Below are mean nearest-neighbour distance, formation energy and density for 14 crystals of space group C2/m, as obtained from calculations with PET-MAD-S 1.6 in UPET.

```
crystal     mean nearest-neighbour distance (Å)  formation energy (eV/atom)  density (g/cm³)
ScAl3Ga2N6                                 2.03                     -1.1576             5.31
InCdS2Br                                   2.64                     -0.8801             5.08
Cd3SeS2                                    2.71                     -0.7153             6.30
Ti2W3                                      2.72                     -0.1135            13.40
HfTiSi4                                    2.51                     -0.5365             6.18
TaNb5N6                                    2.17                     -1.1692             9.34
Ba2GeSnF12                                 2.00                     -3.3908             4.97
Hf4Nb3C7                                   2.26                     -0.9594            10.79
NaAu3S2                                    2.41                     -0.3168             8.00
W3Mo2Si10                                  2.58                     -0.3741             8.52
SiGe3                                      2.41                      0.0201             4.61
Hf3Ta2NbC6                                 2.25                     -0.9474            12.54
CdBiS2Br                                   2.65                     -0.7773             6.08
ZrTaN2                                     2.22                     -1.6242            11.08
```

Where the mean nearest-neighbour distance is larger, the formation energy is usually higher too. Compared with SiGe3, Cd3SeS2 has a larger mean nearest-neighbour distance (2.71 Å against 2.41 Å) but a lower formation energy (-0.7153 eV/atom against 0.0201 eV/atom), contrary to the tendency.